Using MACE 0.3.16 at the MACE-MPA-0 level, the density, formation energy and lattice parameter a were computed for 11 crystals with the cubic Laves structure, and the table below reports them. The mean atomic mass listed here is derived from the formula, not computed by the workflow.

\begin{tabular}{lrrrr}
\hline
crystal & density (g/cm³) & mean atomic mass (u) & formation energy (eV/atom) & a (Å) \\
\hline
HfFe2 & 11.209 & 96.7 & -0.35 & 7.0062 \\
CsBi2 & 7.781 & 183.6 & -0.29 & 9.7976 \\
CaIr2 & 12.932 & 141.5 & -0.46 & 7.5833 \\
MgAu2 & 11.568 & 139.4 & -0.29 & 7.8313 \\
DyAl2 & 5.885 & 72.2 & -0.53 & 7.8764 \\
TaFe2 & 12.251 & 97.5 & -0.21 & 6.8208 \\
HfZn2 & 10.419 & 103.1 & -0.22 & 7.3330 \\
CdAg2 & 8.912 & 109.4 & 0.03 & 7.8793 \\
ZrNi2 & 8.256 & 69.5 & -0.41 & 6.9497 \\
MgCu2 & 5.753 & 50.5 & -0.14 & 7.0448 \\
TiNi2 & 7.217 & 55.1 & -0.35 & 6.7252 \\
\hline
\end{tabular}

Comparing the columns shows that a higher mean atomic mass mostly accompanies a larger lattice parameter a, even if the pattern has exceptions. A counterexample appears with DyAl2 and HfZn2: with 7.8764 Å against 7.3330 Å, DyAl2 has the larger lattice parameter a, and still its mean atomic mass is lower, at 72.2 u compared with 103.1 u. The comparison of MgCu2 with TaFe2 gives another exception. Although the lattice parameter a of MgCu2 is larger at 7.0448 Å, against 6.8208 Å for TaFe2, its mean atomic mass of 50.5 u is lower than the 97.5 u found for TaFe2.